# Calculated maximum atomic spin moment and density of states near the Fermi level of crystals of four elements

For 6 crystals of four elements, the maximum atomic spin moment and density of states near the Fermi level were obtained from vdW-DF calculations carried out with SIESTA 5.4.2, and the results are collected in the following table. The atomic positions and cell shapes had been optimized beforehand with PBE.

```
crystal	structure	max. spin moment of an atom (μB)	DOS within 0.2 eV of the Fermi level (states/eV per atom)
HfZnCu2O4	P-3m1	0.001	0.625
HfCdCu2O4	P-3m1	0.159	0.432
Fe2CoNiB4	Pm	0.892	0.492
YScTi2O6	P3m1	0.958	0.387
Zr2CrCN2	P-3m1	2.362	0.269
ZrHf2Cr2N5	I4/mmm	2.747	0.353
```

A higher density of states near the Fermi level is usually accompanied by a smaller maximum atomic spin moment in this table. An exception is Fe2CoNiB4 compared with HfCdCu2O4. Its density of states near the Fermi level is higher: 0.492 states/eV per atom versus 0.432 states/eV per atom. Its maximum atomic spin moment is larger: 0.892 μB versus 0.159 μB.

Among the crystals in the table, HfZnCu2O4 has the highest density of states near the Fermi level, at 0.625 states/eV per atom, while Zr2CrCN2 has the lowest, at 0.269 states/eV per atom. A mean density of states near the Fermi level of 0.481 states/eV per atom is found for the 3 entries that contain oxygen, against 0.371 states/eV per atom for the rest of the table.